### Calculated maximum gap near the Fermi level and maximum atomic spin moment for point defects in crystals that contain sulfur

Calculations with PBE in SIESTA provide the maximum gap near the Fermi level and maximum atomic spin moment of the 12 point defects in crystals that contain sulfur compiled below. Geometries were taken from a prior relaxation with r2SCAN.

| crystal | crystal structure | defect | max. gap near the Fermi level (eV) | max. spin moment of an atom (μB) |
|---|---|---|---|---|
| Au2SnS3 | Cc | S-on-Au antisite (site 1 of 2), cell of 36 atoms | 0.663 | 0.23 |
| Mg4TeS3 | Pm | Br-doped, cell of 32 atoms | 1.309 | 0.28 |
| MgS | P6_3mc | Mg interstitial, cell of 65 atoms | 2.475 | 0.00 |
| Cr2S3 | R-3 | Br-doped, cell of 30 atoms | 0.215 | 3.33 |
| Rb4TeS | R-3m | Rb vacancy (4-fold site), cell of 23 atoms | 1.920 | 0.23 |
| ZrSn3S8 | R-3m | P-doped, cell of 24 atoms | 0.380 | 0.48 |
| CrAl3Cd2S8 | R-3m | S vacancy (next to 3 Al and 1 Cd), cell of 27 atoms | 0.556 | 2.90 |
| BaNa2S2 | P-3m1 | As-doped, cell of 30 atoms | 2.249 | 0.62 |
| Cu2ZnSnS4 | I-4 | V-doped, cell of 32 atoms | 0.270 | 1.36 |
| NaS | P6_3/mmc | S-on-Na antisite (site 2 of 2), cell of 32 atoms | 0.894 | 0.26 |
| AgHgAsS3 | Cc | Ag vacancy, cell of 35 atoms | 1.218 | 0.19 |
| CrCuS2 | R3m | Pb-doped, cell of 28 atoms | 0.380 | 3.00 |

In most cases, the maximum gap near the Fermi level is smaller where the maximum atomic spin moment is larger. The tendency does not hold for As-doped BaNa2S2 relative to the S-on-Au antisite in Au2SnS3: with 0.62 μB against 0.23 μB, As-doped BaNa2S2 has the larger maximum atomic spin moment, but its maximum gap near the Fermi level of 2.249 eV is larger than that of the S-on-Au antisite in Au2SnS3, 0.663 eV. Br-doped Cr2S3 has the largest maximum atomic spin moment in the table (3.33 μB), and the Mg interstitial in MgS the smallest maximum atomic spin moment (0.00 μB). Separating the 3 crystals that contain chromium from the others gives mean maximum atomic spin moment values of 3.08 μB and 0.41 μB, respectively.